Here you will find 8 crystals that contain oxygen, each with its formation energy, effective electron mass, effective hole mass and mean nearest-neighbour distance. None of these values are measured. They come from r2SCAN calculations run in the unnamed plane-wave code.

```
crystal            formation energy (eV/atom)  electron mass (mₑ)  hole mass (mₑ)  mean nearest-neighbour distance (Å)
Nb2O5 (C2/m)                            -2.77               0.672             1.9                                1.855
TaNbAg2O6 (R3)                          -2.15               0.762             1.8                                2.011
Ca2In2O5 (C2/c)                         -2.30               0.256             0.8                                2.148
Lu3Si5N9O (Pbcm)                        -1.75               0.821             1.0                                1.804
Si3SnO8 (R3m)                           -2.52               0.784             2.2                                1.626
Zn2Sn5O7 (C2/m)                         -1.13               0.345             0.3                                2.090
VInO4 (Cmmm)                            -2.09               0.954             1.9                                1.904
MgZn2Ge3O6 (P3m1)                       -1.31               0.430             1.0                                1.969
```

- As a rule, the formation energy is lower where the effective hole mass is larger. This is a tendency, not a strict law.
- VInO4 and Ca2In2O5 are an example where the tendency fails: the effective hole mass of VInO4 is larger (1.9 mₑ against 0.8 mₑ), and still its formation energy, -2.09 eV/atom, is higher than the -2.30 eV/atom found for Ca2In2O5.
- Zn2Sn5O7 has the highest formation energy in the table, at -1.13 eV/atom. The lowest formation energy belongs to Nb2O5, at -2.77 eV/atom.